The table below gives calculated maximum shift of a host atom and outward shift of the neighbours for 8 point defects in crystals that contain zinc, obtained with SevenNet-l3i5 as implemented in SevenNet.

| crystal | crystal structure | defect | max. shift of a host atom (Å) | mean outward shift of neighbours (Å) |
|---|---|---|---|---|
| MgZn2As2P4 | P-42m | Zn vacancy, cell of 35 atoms | 1.751 | 0.53 |
| MgZnCd2O4 | Pm | Mg vacancy, cell of 31 atoms | 0.685 | 0.36 |
| Mg3Zn2CdO6 | P3m1 | Mg vacancy (site 2 of 3), cell of 35 atoms | 0.348 | 0.30 |
| ZnGaTlO4 | R3m | Tl-on-Ga antisite, cell of 28 atoms | 0.203 | 0.19 |
| ZnBe4Cu | F-43m | Cu-on-Zn antisite, cell of 48 atoms | 0.048 | -0.03 |
| ZnRh2O4 | spinel | O vacancy, cell of 55 atoms | 0.286 | -0.06 |
| Mg2Zn3SeS4 | R3m | Mg vacancy (next to 4 S), cell of 29 atoms | 0.131 | -0.11 |
| ZnSnP2 | P-4m2 | Zn-on-Sn antisite, cell of 32 atoms | 0.125 | -0.12 |

On the whole, outward shift of the neighbours and maximum shift of a host atom rise together: where the outward shift of the neighbours is larger, the maximum shift of a host atom tends to be larger as well. The trend does not hold for the Cu-on-Zn antisite in ZnBe4Cu and the Mg vacancy in Mg2Zn3SeS4. Although the Cu-on-Zn antisite in ZnBe4Cu has the larger outward shift of the neighbours of the two (-0.03 Å versus -0.11 Å), its maximum shift of a host atom of 0.048 Å is smaller than that of the Mg vacancy in Mg2Zn3SeS4 (0.131 Å).